Computed mean nearest-neighbour distance and formation energy for crystals of space group R3m

Listed below are the mean nearest-neighbour distance and formation energy of 7 crystals of space group R3m, as calculated with rev-vdW-DF2 in VASP 6.6.1.

| crystal | mean nearest-neighbour distance (Å) | formation energy (eV/atom) |
|---|---|---|
| PbAs2Te2S2 | 2.8371 | -0.0314 |
| NiSn3Te4 | 2.8346 | -0.1475 |
| InGeSbTe4 | 2.9757 | -0.1594 |
| BiSb3Te4Se2 | 3.0082 | -0.2017 |
| Zn4SnTe4Se | 2.8482 | -0.2504 |
| ScInGe2Sb2Te8 | 2.9385 | -0.3251 |
| Bi2TeO2 | 2.5743 | -0.7530 |

Sorting the entries by mean nearest-neighbour distance does not put them in any recognisable order of formation energy. Of all entries, PbAs2Te2S2 has the highest formation energy (-0.0314 eV/atom) and Bi2TeO2 the lowest (-0.7530 eV/atom).